# Calculated defect formation energy and maximum shift of a host atom of point defects in crystals that contain sulfur

This table reports calculated defect formation energy and maximum shift of a host atom for 10 point defects in crystals that contain sulfur. All values come from PET-MAD-S 1.6 calculations performed in UPET 0.3.1.

| crystal | crystal structure | defect | defect formation energy (eV) | max. shift of a host atom (Å) |
|---|---|---|---|---|
| WMoS4 | – | S-on-W antisite, sheet, cell of 36 atoms | 5.795 | 0.093 |
| ZnS | P6_3mc | S interstitial, cell of 37 atoms | 4.374 | 0.986 |
| Ni3S4 | Fd-3m | S interstitial, cell of 29 atoms | 3.160 | 0.872 |
| Mo6SnS8 | R-3 | S vacancy (3-fold site), cell of 29 atoms | 2.542 | 0.121 |
| Zn3Cd2S5 | R3m | Zn interstitial, cell of 31 atoms | 2.484 | 0.123 |
| Pt3Se5S | – | Pt-on-Se antisite (site 3 of 5), sheet, cell of 27 atoms | 2.472 | 0.042 |
| Sn4SeS7 | R3m | S interstitial, cell of 25 atoms | 1.509 | 1.150 |
| GaInS3 | R32 | S interstitial, cell of 31 atoms | 1.475 | 0.796 |
| ZnCd6S7 | Cm | S interstitial, cell of 29 atoms | 1.424 | 1.094 |
| Al3S4 | Fd-3m | Al vacancy (4-fold site), cell of 55 atoms | -3.797 | 0.086 |

The data do not indicate a systematic dependence of the maximum shift of a host atom on the defect formation energy. Of all entries, the S-on-W antisite in WMoS4 has the highest defect formation energy and the Al vacancy in Al3S4 the lowest defect formation energy, at 5.795 eV and -3.797 eV respectively.